Density, formation energy and mean nearest-neighbour distance for a set of crystals of two elements

We used SIESTA with PW91 to calculate the density, formation energy and mean nearest-neighbour distance of 16 crystals of two elements. The table shows the values.

```
crystal,density (g/cm³),formation energy (eV/atom),mean nearest-neighbour distance (Å)
Be12Pt (I4/mmm),4.6,-0.106,2.1506
Si9Ge (I-4m2),2.6,0.007,2.3865
Ti2V (P-6m2),5.1,0.086,2.6419
TaNb3 (Pm-3n),10.2,0.072,2.7291
SiC (P3m1),3.1,-0.251,1.9038
Ge5Sn7 (P3m1),5.2,0.077,2.6920
CsBa2 (P6_3/mmc),3.4,0.144,4.3420
SrF2 (fluorite),4.2,-4.183,2.5340
CrSi2 (P6_422),5.0,-0.277,2.4792
CsK2 (P6_3/mmc),1.6,-0.045,4.4365
Li5Cd2 (R-3m),3.4,-0.209,2.8272
ZnO (wurtzite),5.5,-1.510,1.9939
TaC (rock salt),14.2,-0.708,2.2428
Li9Ge4 (P6_3/mmc),2.8,-0.383,2.6143
TiW4 (C2/m),16.1,-0.075,2.7342
Sr3In (Fm-3m),4.0,-0.264,3.7135
```

Of all entries, TiW4 has the highest density (16.1 g/cm³). CsK2 has the lowest (1.6 g/cm³). In this set, the mean nearest-neighbour distance does not follow the density in any clear way.